### Computed effective electron mass, band gap, electron affinity and ionisation energy for single layers

For 9 single layers, the effective electron mass, band gap, electron affinity and ionisation energy were calculated with r2SCAN using GPAW. The results are tabulated below.

| crystal | electron mass (mₑ) | band gap (eV) | electron affinity (eV) | ionisation energy (eV) |
|---|---|---|---|---|
| PbS | 0.2 | 2.10 | 2.53 | 4.6 |
| CdH2O2 | 0.5 | 2.90 | 1.75 | 4.6 |
| CsF | 0.9 | 5.13 | 0.32 | 5.4 |
| ZrTe2I2 | 1.3 | 1.30 | 4.29 | 5.6 |
| Hf3TeSeS4 | 0.4 | 1.16 | 4.92 | 6.1 |
| TlF | 0.4 | 4.01 | 2.10 | 6.1 |
| ZrPt2Se2S4 | 0.9 | 1.39 | 4.81 | 6.2 |
| HgBr2 | 0.6 | 2.59 | 4.76 | 7.4 |
| InCl3 | 0.8 | 4.61 | 3.96 | 8.6 |

Of the crystals in the table, Hf3TeSeS4 had the largest electron affinity (4.92 eV) and CsF the smallest electron affinity (0.32 eV). A larger band gap tended to go with a smaller electron affinity in this table. Against this tendency, the electron affinity of InCl3 (3.96 eV) was larger than that of CdH2O2 (1.75 eV), even though InCl3 had the larger band gap (4.61 eV against 2.90 eV).